## Computed effective electron mass and minimum direct gap across crystals that contain silicon

For this table we calculated the effective electron mass and minimum direct gap of 7 crystals that contain silicon, using mTASK as implemented in VASP 6.6.1. Structure relaxation was done in an earlier step, using HSE06. Unlike the other columns, the mean atomic mass is worked out from the formula alone.

| crystal | mean atomic mass (u) | electron mass (mₑ) | minimum direct gap (eV) |
|---|---|---|---|
| SiO2 (P6_3/mmc) | 20.03 | 0.581 | 9.09 |
| Zn2SiO4 (Cmmm) | 31.83 | 0.299 | 3.60 |
| Mg2SiSnAs4 (I-4) | 61.89 | 0.487 | 2.51 |
| CdSiP2 (I-42d) | 50.61 | 0.348 | 2.35 |
| Cd2Si2AsP3 (C2) | 56.10 | 0.353 | 2.28 |
| Ag2SiTe3 (Cmc2_1) | 104.44 | 0.201 | 1.47 |
| CdCuAgSiTe4 (I-4) | 102.79 | 0.137 | 1.24 |

There is a general trend in the table for the mean atomic mass to be lower where the minimum direct gap is larger. The trend does not hold for Mg2SiSnAs4 and CdSiP2. Mg2SiSnAs4 has a larger minimum direct gap than CdSiP2 (2.51 eV and 2.35 eV). Its mean atomic mass of 61.89 u is still higher than the 50.61 u of CdSiP2.